The table brings together 9 sheets that contain zirconium and their minimum direct gap and effective hole mass, every figure the result of a calculation with GLLB-SC, run in GPAW 26.7.0. Before any of these values were calculated, the structures were relaxed using PBE+D3(BJ).

```
crystal            form  minimum direct gap (eV)  hole mass (mₑ)
ZrBrN          2 layers                    3.515            0.58
ZrS2           2 layers                    2.882            0.33
ZrHf3S8    single layer                    2.285            0.30
ZrHfS4         2 layers                    2.157            0.31
ZrSeS          2 layers                    2.031            0.27
Zr2PtSnS8  single layer                    1.904            0.59
ZrHfSe2S2  single layer                    1.464            0.23
ZrGeTe4    single layer                    1.250            0.20
ZrHfSe4        2 layers                    0.994            0.22
```

A larger effective hole mass tends to go with a larger minimum direct gap in this table. The comparison of Zr2PtSnS8 with ZrHf3S8 goes against the trend. With 0.59 mₑ to 0.30 mₑ, Zr2PtSnS8 has the larger effective hole mass, but with 1.904 eV to 2.285 eV, its minimum direct gap is the smaller of the two.

For minimum direct gap, ZrBrN sits at the upper end of the table with 3.515 eV and ZrHfSe4 at the lower end with 0.994 eV. A similar effective hole mass need not mean a similar minimum direct gap. ZrBrN and Zr2PtSnS8 are all but level on effective hole mass, at 0.58 mₑ and 0.59 mₑ, but their minimum direct gap comes to 3.515 eV and 1.904 eV respectively.